Calculated values of minimum direct gap, ionisation energy and electron affinity are given for 7 films that contain tantalum. All calculations were carried out in the unnamed plane-wave code at the r2SCAN level. The geometries were taken from an earlier relaxation with PBEsol.

| crystal | crystal structure | film | minimum direct gap (eV) | ionisation energy (eV) | electron affinity (eV) |
|---|---|---|---|---|---|
| TaSiC2(11-20) | P3m1 | 6.4 Å | 0.39 | 4.25 | 3.953 |
| TaSi3C4(11-20) | P3m1 | 6.3 Å | 0.69 | 4.66 | 3.969 |
| TaInSe2S2(001) | P2_1/c | 9.5 Å | 0.61 | 5.00 | 4.737 |
| LiTa2AgTe6(010) | C2/m | 7.3 Å | 0.25 | 5.04 | 4.869 |
| Ba2LaTaO6(010) | C2/m | 9.1 Å | 2.60 | 5.25 | 2.643 |
| SrTaNO2(010) | Pmc2_1 | 11.5 Å | 2.26 | 5.68 | 3.424 |
| Ta2O5(010) | Pmmn | 6.5 Å | 3.48 | 5.89 | 3.457 |

Of the crystals listed, Ta2O5(010) has the largest minimum direct gap, 3.48 eV, and LiTa2AgTe6(010) has the smallest minimum direct gap, 0.25 eV. An inverse relation between electron affinity and minimum direct gap is observed: a larger electron affinity mostly goes with a smaller minimum direct gap. This does not hold for TaSi3C4(11-20) compared with TaSiC2(11-20). With a larger electron affinity, 3.969 eV versus 3.953 eV, TaSi3C4(11-20) nonetheless has a larger minimum direct gap, 0.69 eV versus 0.39 eV. The 3 crystals that contain oxygen have a mean minimum direct gap of 2.78 eV, against 0.48 eV for the rest.